Table of crystals of space group I-4 with minimum direct gap, formation energy and volume per atom

Below are 10 crystals of space group I-4 with their minimum direct gap, formation energy and volume per atom. All values are calculated: rSCAN, run in VASP 6.6.1.

| crystal | minimum direct gap (eV) | formation energy (eV/atom) | volume per atom (Å³) |
|---|---|---|---|
| Si4Ge5Sn | 1.491 | 0.040 | 22.675 |
| AlGaCu2Se4 | 0.977 | −0.670 | 21.697 |
| BNO4 | 7.202 | −0.817 | 7.987 |
| BSbO4 | 3.709 | −1.796 | 13.106 |
| SiPbO4 | 2.641 | −1.806 | 17.819 |
| BAsO4 | 5.851 | −1.864 | 11.441 |
| SnSiO4 | 4.192 | −2.267 | 17.836 |
| SiGeO4 | 5.484 | −2.389 | 15.369 |
| BPO4 | 8.461 | −2.546 | 10.470 |
| TiSiO4 | 4.691 | −3.125 | 20.465 |

The minimum direct gap is largest for BPO4, with 8.461 eV, and smallest for AlGaCu2Se4, with 0.977 eV. Where the volume per atom is larger, the minimum direct gap is mostly smaller. TiSiO4 and BSbO4 go against this. TiSiO4 has the larger volume per atom (20.465 Å³ against 13.106 Å³), yet its minimum direct gap is larger: 4.691 eV against 3.709 eV. I split the table: 4 crystals contain boron, with a mean minimum direct gap of 6.306 eV. The rest have a mean of 3.246 eV.